Calculated defect formation energy, outward shift of the neighbours and maximum shift of a host atom of niobium vacancies

The table lists the defect formation energy, outward shift of the neighbours and maximum shift of a host atom of 9 niobium vacancies, calculated with MACE-MPA-0 in MACE.

```
crystal	crystal structure	defect	defect formation energy (eV)	mean outward shift of neighbours (Å)	max. shift of a host atom (Å)
RbNbO3	Amm2	Nb vacancy, cell of 29 atoms	11.97	-0.194	1.819
NbSi2	P6_222	Nb vacancy, cell of 26 atoms	3.55	-0.054	0.138
NbAl3	I4/mmm	Nb vacancy, cell of 35 atoms	2.71	-0.032	0.148
TiNbB4	P6/mmm	Nb vacancy, cell of 23 atoms	3.99	-0.030	0.035
TaNbAl6	P4/mmm	Nb vacancy, cell of 31 atoms	2.86	-0.028	0.130
Nb3S4	P6_3/m	Nb vacancy, cell of 27 atoms	-0.33	-0.028	0.128
NbC	rock salt	Nb vacancy, cell of 53 atoms	3.45	0.048	0.048
HfNbN2	P-3m1	Nb vacancy, cell of 31 atoms	2.26	0.061	0.082
NbO2	I4_1/a	Nb vacancy, cell of 23 atoms	-5.52	0.143	0.414
```

As a tendency, the outward shift of the neighbours is smaller where the defect formation energy is higher. An exception: the Nb vacancy in NbC has a higher defect formation energy than the Nb vacancy in NbAl3 (3.45 eV against 2.71 eV), and still its outward shift of the neighbours of 0.048 Å is larger than that of the Nb vacancy in NbAl3, −0.032 Å. The Nb vacancy in NbO2 has the largest outward shift of the neighbours in the table, 0.143 Å. The Nb vacancy in RbNbO3 has the smallest outward shift of the neighbours, −0.194 Å.

The defects are neutral, and their energies are for atoms exchanged with the pure elements.